### Calculated values of density and minimum direct gap for crystals that contain barium

All values in the table below are results of calculations with PBE in VASP. They give the density and minimum direct gap of 11 crystals that contain barium.

\begin{tabular}{lrrr}
\hline
crystal & structure & density (g/cm³) & minimum direct gap (eV) \\
\hline
Ba2ZnB6O12 & R-3 & 3.921 & 5.2 \\
BaBr2 & Pnma & 4.640 & 4.4 \\
Ba4Sb2O & I4/mmm & 5.131 & 0.6 \\
Ba6GeTeN2 & P-6m2 & 5.154 & 0.4 \\
Ba3Nb2O8 & R-3m & 5.194 & 4.7 \\
Ba3MgNb2O9 & P-3m1 & 6.022 & 3.0 \\
BaHfSO2 & P4mm & 6.269 & 2.9 \\
BaSrZrHfO6 & F-43m & 6.694 & 3.4 \\
BaLiLaHf3O9 & P3m1 & 7.476 & 3.5 \\
Ba3ZrHf2O9 & P4/mmm & 7.477 & 3.5 \\
Ba2TaBiO6 & I4/m & 7.778 & 2.7 \\
\hline
\end{tabular}

The highest density in the table belongs to Ba2TaBiO6, with 7.778 g/cm³, and the lowest to Ba2ZnB6O12, with 3.921 g/cm³. No systematic dependence of the density on the minimum direct gap can be discerned among the crystals listed. A mean density of 6.979 g/cm³ is found for the 4 crystals that contain hafnium, and one of 5.406 g/cm³ for the rest.